I ran MS2 calculations in VASP 6.6.1 for 17 crystals that contain vanadium, and the table gives the resulting densities of states near the Fermi level. Structural relaxation was carried out separately, with PBEsol, prior to these calculations. The mean atomic mass is not a result of the calculations. It follows directly from the formula. Some of the crystals considered exist only on paper, and calculations of this type do not indicate which of them can be made.

```
crystal            DOS within 0.2 eV of the Fermi level (states/eV per atom)  mean atomic mass (u)
V3Si (Pm-3n)                                                            1.46                 45.23
Ta3V3GaGe (R3)                                                          1.42                104.75
V3Ge (Pm-3n)                                                            1.36                 56.36
VNi2 (Immm)                                                             0.82                 56.11
VMnAs (P4/nmm)                                                          0.79                 60.27
VN (rock salt)                                                          0.76                 32.47
TiVIn3Cu3 (P4mm)                                                        0.71                 79.24
TiVCu3Pb3 (P4mm)                                                        0.61                113.88
Zr2TaVSi4 (Pmm2)                                                        0.61                 65.83
TiVCd3Cu3 (P4mm)                                                        0.57                 78.33
NbVSe4 (Cmmm)                                                           0.54                 76.62
TaV4C5 (I4/mmm)                                                         0.51                 44.48
VFeB (P-62m)                                                            0.50                 39.20
TiVSi4 (Amm2)                                                           0.44                 35.19
VMnP2Br2 (Pm)                                                           0.39                 54.61
VCuTeO (P4/nmm)                                                         0.27                 64.52
La2VNiO6 (P4/mmm)                                                       0.24                 48.34
```

The highest density of states near the Fermi level in the table belongs to V3Si (1.46 states/eV per atom), and the lowest to La2VNiO6 (0.24 states/eV per atom). Comparing the mean atomic mass with the density of states near the Fermi level across the table, no consistent relation emerges. With mean atomic masses of 45.23 u and 44.48 u, V3Si and TaV4C5 hardly differ in this respect, whereas their densities of states near the Fermi level of 1.46 states/eV per atom and 0.51 states/eV per atom do.